Calculations with SCAN in VASP 6.6.1 gave the electron affinity, ionisation energy and band gap listed here for 13 films that contain tellurium. Geometries were taken from a prior relaxation with r2SCAN.

\begin{tabular}{lrrrrr}
\hline
crystal & crystal structure & film & electron affinity (eV) & ionisation energy (eV) & band gap (eV) \\
\hline
Cd2HgTeS2(11-20) & P3m1 & 8.6 Å & 4.37 & 5.78 & 1.4 \\
BaTeO3(001) & P2\_1/m & 20.3 Å & 2.27 & 5.30 & 3.0 \\
CdTe(11-20) & wurtzite & 6.9 Å & 3.60 & 5.68 & 2.1 \\
Hg3TeS2(11-20) & P3m1 & 8.8 Å & 4.60 & 5.44 & 0.8 \\
MgTe(10-10) & wurtzite & 15.8 Å & 3.07 & 6.06 & 3.0 \\
Ag4TeSe(010) & Pc & 8.7 Å & 4.27 & 5.00 & 0.7 \\
Cs2TeI6(111) & Fm-3m & 20.1 Å & 4.32 & 5.98 & 1.7 \\
SrTe(110) & rock salt & 11.9 Å & 2.42 & 4.20 & 1.8 \\
Ge2Sb2Te5(010) & Cm & 12.0 Å & 4.14 & 4.63 & 0.5 \\
CdPb4Te4S(11-20) & R3m & 8.8 Å & 3.78 & 4.96 & 1.2 \\
Cd2HgTe2Se(11-20) & P3m1 & 4.5 Å & 3.77 & 5.53 & 1.8 \\
ZnHgTeSe(11-20) & P3m1 & 12.9 Å & 4.65 & 5.49 & 0.8 \\
Cd2TeSe(11-20) & P3m1 & 6.7 Å & 3.85 & 5.83 & 2.0 \\
\hline
\end{tabular}

Crystals with a larger band gap mostly have a smaller electron affinity. The tendency does not hold for Cd2HgTeS2(11-20) and Ge2Sb2Te5(010). Although the band gap of Cd2HgTeS2(11-20), 1.4 eV, is larger than that of Ge2Sb2Te5(010), 0.5 eV, its electron affinity of 4.37 eV is larger than the 4.14 eV of Ge2Sb2Te5(010). Another case runs against the trend: CdTe(11-20) has a larger band gap than SrTe(110) (2.1 eV and 1.8 eV), but the electron affinity of CdTe(11-20) is larger, with 3.60 eV against 2.42 eV. The 4 crystals that contain mercury have a mean electron affinity of 4.35 eV, the others one of 3.52 eV.